## Table: density, formation energy and volume per atom of crystals that contain lithium

The table lists the density, formation energy and volume per atom of 20 crystals that contain lithium, calculated with PBE+D3(BJ) in VASP 6.6.1. Mean atomic masses are taken from the chemical formulas, not from the calculations.

| crystal | mean atomic mass (u) | density (g/cm³) | formation energy (eV/atom) | volume per atom (Å³) |
|---|---|---|---|---|
| LiBiI4 (C2/m) | 120.6 | 5.5 | -1.011 | 36.191 |
| LiAsI4 (C2/m) | 98.2 | 5.1 | -0.833 | 32.269 |
| LiInI4 (P-3m1) | 104.9 | 5.4 | -0.858 | 32.136 |
| LiInBi4Sb4Te14 (P2/m) | 134.6 | 7.1 | -0.235 | 31.399 |
| LiAgAu2Br8 (P-1) | 95.7 | 6.0 | -0.617 | 26.691 |
| LiInBr4 (P3m1) | 73.6 | 4.8 | -0.999 | 25.453 |
| LiInCl4 (R-3m) | 43.9 | 3.3 | -1.251 | 22.413 |
| LiMgBi (P4/nmm) | 80.1 | 6.1 | -0.413 | 21.968 |
| LiGaCl4 (C2/m) | 36.4 | 2.9 | -1.440 | 21.062 |
| LiAlGe (I4_1md) | 35.5 | 2.9 | -0.008 | 20.076 |
| LiSbBr2F2 (P4mm) | 54.4 | 4.6 | -1.723 | 19.531 |
| Li2P3 (C2/m) | 21.4 | 2.0 | -0.352 | 17.891 |
| LiBSe2 (R3m) | 43.9 | 4.1 | -0.330 | 17.622 |
| LiAlSi (P4/nmm) | 20.7 | 2.0 | -0.157 | 16.843 |
| LiRu3S6 (P-3m1) | 50.3 | 5.3 | -0.502 | 15.781 |
| LiInNF (R3m) | 38.7 | 5.0 | -1.146 | 12.783 |
| Li2TeH2O (Pm) | 26.6 | 3.5 | -0.961 | 12.683 |
| Li2Ag4O3 (P-3m1) | 54.8 | 7.3 | -0.509 | 12.516 |
| Li2H2SeO5 (P2_1) | 17.5 | 2.6 | -1.376 | 11.116 |
| Li3AuH4O4 (Cm) | 23.8 | 4.5 | -1.296 | 8.872 |

Of the crystals in the table, LiBiI4 has the largest volume per atom, at 36.191 Å³, and Li3AuH4O4 has the smallest volume per atom, at 8.872 Å³. There is a positive tendency: where the mean atomic mass is higher, the volume per atom is usually larger. One exception is Li2Ag4O3 compared with LiAlGe. Its mean atomic mass of 54.8 u exceeds the 35.5 u of LiAlGe, while its volume per atom of 12.516 Å³ is smaller than the 20.076 Å³ of LiAlGe. The comparison of LiRu3S6 with LiGaCl4 gives another exception. Although LiRu3S6 has a higher mean atomic mass (50.3 u versus 36.4 u), its volume per atom is smaller: 15.781 Å³ against 21.062 Å³ for LiGaCl4. Averaged over the 3 crystals that contain iodine, the volume per atom is 33.532 Å³. For the rest of the table the mean is 18.512 Å³.